## Films with (11-20) faces and their calculated ionisation energy, mean nearest-neighbour distance and surface energy

Listed below are the ionisation energy, mean nearest-neighbour distance and surface energy of 16 films with (11-20) faces, as calculated using PBE and the Quantum ESPRESSO 7.5 code.

| crystal | crystal structure | film | ionisation energy (eV) | mean nearest-neighbour distance (Å) | surface energy (J/m²) |
|---|---|---|---|---|---|
| CdPbTeSe(11-20) | R3m | 6.5 Å | 4.962 | 2.780 | 0.17 |
| Zn4TeSe2S(11-20) | P3m1 | 8.2 Å | 5.567 | 2.409 | 0.19 |
| Cd4Te3Se(11-20) | R3m | 11.5 Å | 5.350 | 2.762 | 0.20 |
| CdPbSeS(11-20) | P3m1 | 8.1 Å | 5.381 | 2.647 | 0.22 |
| CdS(11-20) | wurtzite | 4.2 Å | 6.156 | 2.481 | 0.27 |
| BaHgO2(11-20) | R-3m | 4.2 Å | 4.607 | 2.106 | 0.29 |
| NaBiSeS(11-20) | R3m | 8.3 Å | 4.875 | 2.675 | 0.34 |
| Zn5Se2S3(11-20) | R3m | 5.9 Å | 6.036 | 2.335 | 0.37 |
| ZnBeO2(11-20) | P3m1 | 8.9 Å | 5.955 | 1.693 | 0.44 |
| AlIn4As2P3(11-20) | R3m | 4.2 Å | 5.388 | 2.483 | 0.45 |
| AlInHgO4(11-20) | R3m | 5.0 Å | 6.742 | 1.877 | 0.49 |
| Ca2ClF3(11-20) | R3m | 5.9 Å | 6.557 | 2.293 | 0.50 |
| LaYO3(11-20) | P3m1 | 7.6 Å | 4.192 | 2.225 | 0.99 |
| ZnSnO3(11-20) | R3c | 10.7 Å | 6.990 | 1.999 | 1.19 |
| SrMg2N2(11-20) | P-3m1 | 5.5 Å | 3.289 | 2.202 | 1.39 |
| AlGa2N3(11-20) | P3m1 | 9.5 Å | 5.686 | 1.892 | 1.87 |

The mean nearest-neighbour distance is largest for CdPbTeSe(11-20) (2.780 Å) and smallest for ZnBeO2(11-20) (1.693 Å). The data indicate an inverse tendency: where the mean nearest-neighbour distance is larger, the surface energy is mostly lower. Not all crystals follow this pattern. The mean nearest-neighbour distance is larger for SrMg2N2(11-20) (2.202 Å) than for ZnBeO2(11-20) (1.693 Å), whereas the surface energy of SrMg2N2(11-20) (1.39 J/m²) is higher than that of ZnBeO2(11-20) (0.44 J/m²).